# Results for point defects in crystals that contain oxygen: change in volume per atom and substitution energy

The table lists the change in volume per atom and substitution energy of 9 point defects in crystals that contain oxygen, calculated with MACE-MPA-0 in MACE 0.3.16.

| crystal | crystal structure | defect | change in volume (%) | substitution energy (eV) |
|---|---|---|---|---|
| SnO2 | Pbcn | Sb-doped, cell of 24 atoms | 1.069 | 0.95 |
| AlH6ClO4 | C2/c | I-doped, cell of 48 atoms | 5.681 | 1.14 |
| ZnCdSiO4 | I2_12_12_1 | Al-doped, cell of 28 atoms | 0.453 | 1.50 |
| HfO2 | P4_2/nmc | Sn-doped, cell of 24 atoms | 0.513 | 6.25 |
| ZnCd3O4 | P-43m | Mg-doped, cell of 32 atoms | -0.068 | -2.42 |
| CaO | rock salt | H-doped, cell of 54 atoms | 0.747 | 4.62 |
| SiGeO4 | I4_1md | Bi-doped, cell of 36 atoms | 4.980 | 4.67 |
| Li3PO4 | Pmn2_1 | N-doped, cell of 32 atoms | 1.554 | 5.32 |
| NaTi2BiO6 | R3 | Sb-doped, cell of 40 atoms | 1.030 | 5.30 |

The substitution energy varies without a clear pattern when the crystals are ordered by change in volume per atom. Defect energies are given for neutral defects, with atoms exchanged with the pure elements.